# Electron mean free path at 300 K and bulk modulus for crystals that contain germanium

The table below lists the electron mean free path at 300 K and bulk modulus of 11 crystals that contain germanium, all calculated with PBEsol in the unnamed code.

\begin{tabular}{lrrr}
\hline
crystal & structure & electron mean free path at 300 K (nm) & bulk modulus (GPa) \\
\hline
TaWSi2Ge2 & P4mm & 14 & 194 \\
Mo3Ge & Pm-3n & 7 & 258 \\
TiMoGe2 & P4mm & 8 & 166 \\
TiPtSiGe & Pmn2\_1 & 5 & 151 \\
MoSiGe & I4mm & 31 & 198 \\
TiTaSi3Ge & C2 & 19 & 167 \\
Pd4SiGe & P4/mmm & 20 & 169 \\
CuAuGe2 & P-3m1 & 6 & 108 \\
VRuGe & P-6m2 & 2 & 222 \\
NiGe & Pnma & 13 & 156 \\
TiWGe & I4mm & 5 & 198 \\
\hline
\end{tabular}

The electron mean free path at 300 K does not follow the bulk modulus in any clear way for these crystals. In this set, no crystal has an electron mean free path at 300 K above that of MoSiGe (31 nm), and none has one below that of VRuGe (2 nm).